**Results for crystals that contain beryllium: formation energy, longitudinal speed of sound and maximum zone-centre phonon frequency without LO shift**

Listed below are 11 crystals that contain beryllium with their formation energy, longitudinal speed of sound and maximum zone-centre phonon frequency without LO shift, as obtained from PET-MAD-S 1.6+D3(BJ) calculations in UPET 0.3.1. No calculation is required for the mean atomic mass, which is fixed by the formula.

| crystal | structure | formation energy (eV/atom) | longitudinal speed of sound (km/s) | mean atomic mass (u) | max. phonon at Γ, no LO shift (cm⁻¹) |
|---|---|---|---|---|---|
| Zn2BeHg3Te6 | Cm | −0.319 | 3.2 | 125.6 | 427 |
| Zn2BeHg3Se6 | Cm | −0.500 | 3.5 | 101.3 | 478 |
| Be2HgTe2Se | Imm2 | −0.399 | 3.9 | 92.1 | 495 |
| BeCdSeS | P3m1 | −0.767 | 4.6 | 58.1 | 530 |
| BeCdSeS | R3m | −0.870 | 4.7 | 58.1 | 607 |
| Be3HgSe2S2 | Pmm2 | −0.835 | 5.0 | 56.2 | 609 |
| MgBeHgS3 | P3m1 | −0.974 | 4.6 | 55.0 | 638 |
| Be2Cd2SeS3 | Pmm2 | −0.930 | 5.0 | 52.2 | 577 |
| BeCu2SiSeS3 | Cm | −0.702 | 5.9 | 42.4 | 572 |
| Zn3Be2SeS4 | R3m | −1.048 | 5.9 | 42.1 | 653 |
| Be3CdSeS3 | P3m1 | −1.010 | 6.0 | 39.3 | 655 |

Of all entries, Be3CdSeS3 has the highest longitudinal speed of sound, at 6.0 km/s, and Zn2BeHg3Te6 the lowest, at 3.2 km/s. In general, a higher longitudinal speed of sound goes with a lower mean atomic mass in this table, although the relation does not hold for every pair. An exception to this tendency is BeCdSeS (R3m): its longitudinal speed of sound is higher than that of MgBeHgS3 (4.7 km/s against 4.6 km/s), yet its mean atomic mass is higher (58.1 u against 55.0 u). Of the crystals listed, 8 contain sulfur. Their mean longitudinal speed of sound is 5.2 km/s, against 3.5 km/s for the remaining entries.